For 15 point defects in crystals that contain phosphorus, I calculated the density of states near the Fermi level and change in volume per atom with PBEsol as implemented in the unnamed plane-wave code. The results are collected in the following table.

| crystal | crystal structure | defect | DOS within 0.4 eV of the Fermi level (states/eV per atom) | change in volume (%) |
|---|---|---|---|---|
| In3Sb2P | P3m1 | Pb-doped, cell of 24 atoms | 0.137 | 1.62 |
| Ga2In2BiP3 | Cm | 25% Sn | 0.209 | −0.20 |
| Al2BiP | R-3m | 5.56% Hf, −1.2% biaxial strain in the (0001) plane | 0.420 | −0.21 |
| AlP | NiAs type | 6.25% Si | 0.236 | 0.82 |
| B7P2N5 | R3m | 25% Si | 0.086 | −0.27 |
| BaZn2P2 | I4/mmm | As-doped, cell of 25 atoms | 0.092 | 0.87 |
| ThNi2P2 | P4/nmm | 25% Ba | 0.409 | 2.15 |
| HfP | P6_3/mmc | C-doped, cell of 32 atoms | 0.254 | −1.81 |
| Th3YP8 | Pm | As-doped, cell of 24 atoms | 0.388 | 0.72 |
| MoP | WC type | Lu-doped, cell of 36 atoms | 0.416 | 1.73 |
| Ca3Au3Sb2P | P-6 | 25% S | 0.186 | −1.12 |
| NiMoP | P-62m | 16.7% As | 0.667 | 1.65 |
| InP | rock salt | 6.25% Fe | 0.479 | −1.45 |
| MoP2 | Cmc2_1 | Zr-doped, cell of 36 atoms | 0.219 | 1.76 |
| Hf3P2 | Pnma | Nb-doped, cell of 40 atoms | 0.459 | −0.49 |

I obtain the largest change in volume per atom for ThNi2P2 with 25% Ba, with 2.15 %, and the smallest for C-doped HfP, with −1.81 %. The density of states near the Fermi level and the change in volume per atom do not appear to be related in any clear way here.